## Table of mean nearest-neighbour distance, elastic constant C13 and Poisson's ratio for crystals of space group I-4m2

Calculated mean nearest-neighbour distance, elastic constant C13 and Poisson's ratio of 12 crystals of space group I-4m2. Method MACE-MPA-0, program MACE 0.3.16. Mean atomic mass comes from the formula alone.

| crystal | mean nearest-neighbour distance (Å) | mean atomic mass (u) | C13 (GPa) | Poisson's ratio |
|---|---|---|---|---|
| TaSi2SbO8 | 1.747 | 40.6 | 142.43 | 0.3480 |
| TiSiO4 | 1.816 | 23.3 | 160.16 | 0.3141 |
| ZrHfSiSnO8 | 1.859 | 45.4 | 139.05 | 0.3608 |
| Si2C | 1.987 | 22.7 | 111.91 | 0.2839 |
| Ga5As4P | 2.458 | 67.9 | 52.64 | 0.2740 |
| ZrCoMoSi2 | 2.478 | 60.5 | 151.91 | 0.3826 |
| LaFePtSi2 | 2.567 | 89.2 | 80.01 | 0.2468 |
| AlIn2As3 | 2.586 | 80.2 | 50.31 | 0.3202 |
| SrVNiAs2 | 2.608 | 69.4 | 43.79 | 0.2996 |
| Mg3Te2S | 2.668 | 60.0 | 35.20 | 0.3437 |
| TaAl2Cu | 2.670 | 74.6 | 102.29 | 0.3634 |
| Mg3Te2Se | 2.715 | 67.8 | 33.76 | 0.3441 |

TiSiO4 has the highest elastic constant C13 (160.16 GPa), and Mg3Te2Se has the lowest elastic constant C13 (33.76 GPa). Where mean nearest-neighbour distance is larger, elastic constant C13 is mostly lower. Against the trend, TaAl2Cu has a larger mean nearest-neighbour distance than AlIn2As3, 2.670 Å against 2.586 Å, while its elastic constant C13 of 102.29 GPa is higher than the 50.31 GPa of AlIn2As3. Likewise, ZrCoMoSi2 has a larger mean nearest-neighbour distance than ZrHfSiSnO8 (2.478 Å against 1.859 Å) but a higher elastic constant C13 (151.91 GPa against 139.05 GPa).